We calculate the maximum shift of a host atom and defect formation energy of 18 point defects in crystals that contain phosphorus with PBEsol, using VASP 6.6.1, and collect the results in the table below.

| crystal | crystal structure | defect | max. shift of a host atom (Å) | defect formation energy (eV) |
|---|---|---|---|---|
| Ga6Sb3AsP2 | P3m1 | Ga vacancy (site 6 of 6), cell of 35 atoms | 2.02 | 2.1 |
| In2SbP | R3m | P interstitial, cell of 29 atoms | 1.64 | 1.8 |
| Sr3GaP3 | Cmce | Sr vacancy (7-fold site), cell of 27 atoms | 0.97 | 4.5 |
| Al2PN | R3m | H interstitial, cell of 29 atoms | 0.94 | 0.6 |
| Al2GaBP3N | Amm2 | Ga vacancy, cell of 31 atoms | 0.52 | 3.0 |
| AlPS4 | I-4 | Al-on-P antisite, cell of 30 atoms | 0.38 | 0.8 |
| AlGaB2P4 | P3m1 | Ga-on-B antisite (site 2 of 2), cell of 32 atoms | 0.37 | −0.5 |
| WP | WC type | P interstitial, cell of 37 atoms | 0.34 | 5.4 |
| NbP | WC type | P interstitial, cell of 37 atoms | 0.28 | 4.7 |
| In4SbP3 | P-43m | Sb-on-P antisite, cell of 32 atoms | 0.20 | 0.3 |
| Ga3In3AsP5 | P3m1 | P-on-Ga antisite (site 2 of 3), cell of 36 atoms | 0.17 | 2.3 |
| AlGaSbP | R3m | Al-on-P antisite, cell of 28 atoms | 0.14 | 2.0 |
| Al2GaAs2P | P3m1 | As-on-Al antisite (next to 3 As and 1 P), cell of 24 atoms | 0.12 | 2.3 |
| Al3AsP2 | P3m1 | As-on-Al antisite (next to 1 As and 3 P), −1.2% biaxial strain in the (0001) plane, cell of 24 atoms | 0.12 | 2.4 |
| BaGaCuP2 | I-4m2 | Ga vacancy, cell of 24 atoms | 0.11 | 1.6 |
| TaNb3P4 | Cm | Nb vacancy (site 1 of 3), cell of 23 atoms | 0.08 | 4.9 |
| ZnGeP2 | I-42d | P-on-Ge antisite, cell of 32 atoms | 0.08 | 1.3 |
| In2AsP | I-42d | P-on-As antisite, cell of 32 atoms | 0.06 | 0.0 |

The defect formation energy and the maximum shift of a host atom show no clear relation in this table. We treat the defects as neutral and take the pure elements as the reservoirs for exchanged atoms.